This table covers 9 crystals that contain selenium. Listed are effective electron mass and band gap, calculated at the LDA level with Quantum ESPRESSO. All structures had been relaxed with PBE+D3(BJ) before these calculations. Mean atomic mass is taken from the formula and is not an output of the calculations.

```
crystal	structure	electron mass (mₑ)	band gap (eV)	mean atomic mass (u)
Al4Te2SeS	P31m	0.51	0.74	59
MoSe2	P6_3/mmc	0.51	0.68	85
Zr2SeS3	P3m1	0.61	0.38	60
W2Te3Se	P-6m2	0.45	0.40	138
GeSeS	Ima2	0.49	0.94	61
WSeS	P6_3mc	0.46	0.75	98
Al4Te2SeS	P3	0.52	0.74	59
Sb2SeSI2	Pmc2_1	0.30	1.20	101
Sn3Se4S2	R3	0.28	0.44	82
```

Effective electron mass generally runs against mean atomic mass: crystals whose mean atomic mass is higher mostly have a smaller effective electron mass. An exception: W2Te3Se has a mean atomic mass of 138 u against 82 u for Sn3Se4S2, so the higher value, but an effective electron mass of 0.45 mₑ against 0.28 mₑ, which is larger. Of all entries, Zr2SeS3 shows the largest effective electron mass and Sn3Se4S2 the smallest: 0.61 mₑ against 0.28 mₑ.